### Calculated band gaps of crystals that contain potassium

For 10 crystals that contain potassium, the band gaps were calculated with rSCAN in GPAW 26.7.0 and are given below. The crystal structures had been relaxed beforehand with PBEsol. The mean atomic mass follows directly from the composition and is not a calculated quantity.

| crystal | structure | mean atomic mass (u) | band gap (eV) |
|---|---|---|---|
| K2PtBr6 | P4/mnc | 83.63 | 1.617 |
| KNi2Se2 | I4/mmm | 62.89 | 0.000 |
| KVSe2 | R3m | 62.00 | 0.000 |
| K5CuSe3 | P-62m | 55.11 | 0.882 |
| CsKPtF6 | F-43m | 53.45 | 3.224 |
| K2InAgCl6 | Fm-3m | 51.36 | 1.384 |
| KLiTa2O6 | R3 | 50.39 | 5.070 |
| K2MnF4 | I4/mmm | 29.88 | 1.830 |
| KLaC2O6 | Cm | 29.80 | 4.665 |
| KScTi2O6 | I-42m | 27.58 | 2.446 |

- Where the band gap is larger, the mean atomic mass is usually lower.
- The trend does not hold for KLiTa2O6 compared with KScTi2O6. With a band gap of 5.070 eV against 2.446 eV, KLiTa2O6 still has the higher mean atomic mass, 50.39 u against 27.58 u.
- Of the entries, 3 contain oxygen. Their mean band gap is 4.060 eV, compared with 1.277 eV for the remainder.